**Films with (100) faces that contain oxygen: electron affinity, ionisation energy and band gap**

This entry holds the electron affinity, ionisation energy and band gap of 15 films with (100) faces that contain oxygen, as calculated with PBE0@PBE in GPAW. All structures had first been relaxed using r2SCAN.

\begin{tabular}{lrrrrr}
\hline
crystal & crystal structure & film & electron affinity (eV) & ionisation energy (eV) & band gap (eV) \\
\hline
CaSO4(100) & Cmcm & 3.5 Å & 1.2 & 8.8 & 7.605 \\
HfO2(100) & rutile & 12.0 Å & 2.6 & 9.3 & 6.739 \\
K2HBrO(100) & P2\_1/m & 12.6 Å & 0.6 & 6.2 & 5.670 \\
LaLuO3(100) & P2\_1/m & 11.9 Å & 1.3 & 7.0 & 5.648 \\
BaZrO3(100) & I4/mcm & 6.0 Å & 0.7 & 6.3 & 5.559 \\
SiGeO4(100) & Cmmm & 9.2 Å & 4.2 & 9.6 & 5.414 \\
SnSiO4(100) & P-42\_1m & 4.5 Å & 4.4 & 9.7 & 5.298 \\
Sr2HfSnO6(100) & I4/m & 5.7 Å & 1.7 & 7.0 & 5.263 \\
GeO2(100) & rutile & 8.9 Å & 5.4 & 10.2 & 4.801 \\
HfNbNO3(100) & P2\_1 & 9.9 Å & 3.5 & 8.2 & 4.797 \\
SiO2(100) & C222\_1 & 13.0 Å & 3.8 & 8.6 & 4.747 \\
MgSb2O6(100) & P4\_2/mnm & 4.7 Å & 5.6 & 9.8 & 4.215 \\
Cd2Sn3O8(100) & C2/m & 10.6 Å & 4.0 & 8.0 & 4.031 \\
InHO2(100) & Pmn2\_1 & 8.3 Å & 4.0 & 7.9 & 3.848 \\
K2Zn6O7(100) & P4\_2/mnm & 10.8 Å & 3.3 & 6.8 & 3.514 \\
\hline
\end{tabular}

In most pairs of crystals, the one with the larger electron affinity also has the higher ionisation energy. For InHO2(100) and HfO2(100) the order is different: InHO2(100) has the larger electron affinity (4.0 eV versus 2.6 eV), while its ionisation energy (7.9 eV) is lower than that of HfO2(100) (9.3 eV).